### Calculated maximum zone-centre phonon frequency without LO shift and elastic constant C33 of crystals that contain tungsten

Using UPET 0.3.1, the maximum zone-centre phonon frequency without LO shift and elastic constant C33 were calculated at the PET-OMAD-S level for 11 crystals that contain tungsten, and the values are summarised in the following table.

| crystal | max. phonon at Γ, no LO shift (cm⁻¹) | C33 (GPa) |
|---|---|---|
| TaAl2W5 (P-4m2) | 335.3 | 437 |
| Al3W2 (I4/mmm) | 360.6 | 276 |
| Hf2W2PbS6 (P4/mmm) | 388.6 | 131 |
| WP (I4_1md) | 430.1 | 311 |
| HfTa4WC6 (P3m1) | 707.0 | 451 |
| ZrTa4WC6 (P3m1) | 707.1 | 445 |
| TiTa4WC6 (P3m1) | 709.0 | 446 |
| TaWPC (P3m1) | 710.1 | 273 |
| WSO6 (P4/mmm) | 818.1 | 529 |
| AlWCO (P3m1) | 820.8 | 253 |
| Na2TiWO6 (R3) | 919.0 | 201 |

Values of the elastic constant C33 range from 131 GPa for Hf2W2PbS6 to 529 GPa for WSO6. No clear relationship between the maximum zone-centre phonon frequency without LO shift and the elastic constant C33 is apparent in this table.

Although their maximum zone-centre phonon frequencies without LO shift are nearly equal, at 707.1 cm⁻¹ for ZrTa4WC6 and 710.1 cm⁻¹ for TaWPC, the two crystals differ markedly in elastic constant C33: 445 GPa against 273 GPa. Crystals that contain tantalum, of which there are 5, show a mean elastic constant C33 of 410 GPa, against 284 GPa for the rest of the table. The elastic constant C33 does not follow a single direction in the series TiTa4WC6 446 GPa, ZrTa4WC6 445 GPa, HfTa4WC6 451 GPa, although all other elements are kept the same.